### Films with (11-20) faces that contain germanium: surface energy relative to the bulk and H2, electron affinity, ionisation energy and minimum direct gap

This table lists 10 films with (11-20) faces that contain germanium with their surface energy relative to the bulk and H2, electron affinity, ionisation energy and minimum direct gap. All values were calculated with PBEsol in VASP.

| crystal | crystal structure | film | surface energy against bulk and H2 (J/m²) | electron affinity (eV) | ionisation energy (eV) | minimum direct gap (eV) |
|---|---|---|---|---|---|---|
| Ge3Sn(11-20) | R3m | 4.2 Å, H-capped | 0.3 | 3.30 | 4.9 | 1.94 |
| Si3Ge(11-20) | R3m | 9.7 Å, H-capped | 0.2 | 3.65 | 4.6 | 0.92 |
| Ge(11-20) | R-3 | 6.2 Å, H-capped | 0.4 | 3.68 | 4.7 | 1.20 |
| GeSn(11-20) | wurtzite | 4.3 Å, H-capped | 0.4 | 2.96 | 5.3 | 2.64 |
| Ge5Sn(11-20) | P3m1 | 6.2 Å, H-capped | 0.3 | 3.59 | 4.6 | 1.41 |
| SiGe2(11-20) | P3m1 | 7.9 Å, H-capped | 0.3 | 3.36 | 4.5 | 1.15 |
| SiGe(11-20) | R-3m | 5.9 Å, H-capped | 0.2 | 3.29 | 4.7 | 1.41 |
| SiGe3(11-20) | P3m1 | 5.9 Å, H-capped | 0.3 | 3.08 | 5.0 | 2.22 |
| Si3GeSn2(11-20) | P3m1 | 8.3 Å, H-capped | 0.2 | 3.45 | 4.6 | 1.14 |
| Si2Ge3Sn(11-20) | P3m1 | 8.1 Å, H-capped | 0.2 | 3.42 | 4.5 | 1.09 |

A larger minimum direct gap usually goes with a higher ionisation energy in this table, with some exceptions. Against this tendency, SiGe2(11-20) has a larger minimum direct gap than Si3Ge(11-20) (1.15 eV against 0.92 eV) but a lower ionisation energy (4.5 eV against 4.6 eV).